# Results for crystals of four elements: band gap, volume per atom and effective hole mass

The table below lists the band gap, volume per atom and effective hole mass of 9 crystals of four elements, calculated with PBEsol in VASP 6.6.1.

| crystal | band gap (eV) | volume per atom (Å³) | hole mass (mₑ) |
|---|---|---|---|
| ZnCd3Te2Se2 (Pm) | 0.4 | 29.58 | 0.1 |
| CaZnHgS3 (P3m1) | 0.7 | 24.71 | 0.5 |
| Mg3Cd3Se2S4 (Cm) | 0.5 | 19.56 | 0.5 |
| LaIn2SbO6 (P-3m1) | 0.8 | 15.02 | 1.6 |
| BaSr2Zr3O9 (P4/mmm) | 3.2 | 14.29 | 1.3 |
| K3TaNb2O9 (P4mm) | 1.5 | 12.75 | 1.6 |
| GaInSn2O6 (R3) | 0.8 | 12.64 | 1.9 |
| KLaMgH6 (P3m1) | 2.7 | 11.34 | 1.0 |
| Cd4SiGeO8 (P2/m) | 0.8 | 11.21 | 2.2 |

Ordering the crystals by band gap shows that the volume per atom mostly runs the other way. Those with a larger band gap usually have a smaller volume per atom. Against this tendency, BaSr2Zr3O9 has a larger band gap than Cd4SiGeO8 (3.2 eV and 0.8 eV) but a larger volume per atom (14.29 Å³ and 11.21 Å³). Of all crystals listed, BaSr2Zr3O9 shows the largest band gap (3.2 eV). At the other end of the range stands ZnCd3Te2Se2, with 0.4 eV. It should be kept in mind that not every crystal considered here is known to be synthesisable. Some exist only as calculated structures.